# Calculated change in volume per atom, substitution energy and distance to the site's neighbours across indium-doped crystals

Below are 10 indium-doped crystals. For each one the table gives the change in volume per atom, substitution energy and distance to the site's neighbours, as calculated with r2SCAN in the unnamed plane-wave code.

| crystal | crystal structure | defect | change in volume (%) | substitution energy (eV) | mean distance to neighbours (Å) |
|---|---|---|---|---|---|
| NaAg2 | P6/mmm | In-doped, cell of 27 atoms | 1.140 | -0.36 | 3.06 |
| Al | hcp | In-doped, cell of 48 atoms | 1.315 | 0.93 | 2.90 |
| Ti3Ga | P6_3/mmc | In-doped, cell of 24 atoms | 1.935 | 0.82 | 2.89 |
| Hg4TeSe3 | P3m1 | In-doped, cell of 32 atoms | 0.810 | -0.55 | 2.76 |
| GeSn | zinc blende | In-doped, cell of 32 atoms | -0.114 | 0.16 | 2.63 |
| CrMo3N4 | P-3m1 | In-doped, cell of 32 atoms | 2.962 | 3.35 | 2.22 |
| CaCu2O3 | Pmmn | In-doped, cell of 48 atoms | -0.832 | 3.16 | 2.21 |
| GeNi2O4 | spinel | In-doped, cell of 28 atoms | 3.792 | 0.86 | 2.15 |
| SrZrO3 | Pnma | In-doped, cell of 40 atoms | 0.275 | 8.05 | 2.15 |
| La2MgGeO6 | R-3 | In-doped, cell of 40 atoms | 3.288 | 3.56 | 2.10 |

At the top end of the substitution energy range sits In-doped SrZrO3 with 8.05 eV, and at the bottom end sits In-doped Hg4TeSe3 with -0.55 eV. There is a general tendency for the distance to the site's neighbours to be smaller in crystals whose substitution energy is higher.

Exceptions exist. For In-doped Al, the substitution energy is 0.93 eV and the distance to the site's neighbours 2.90 Å, for In-doped GeSn they are 0.16 eV and 2.63 Å, so the substitution energy of In-doped Al is higher while its distance to the site's neighbours is larger. On average, the substitution energy is 3.91 eV for the 4 crystals that contain oxygen, and 0.72 eV for the others.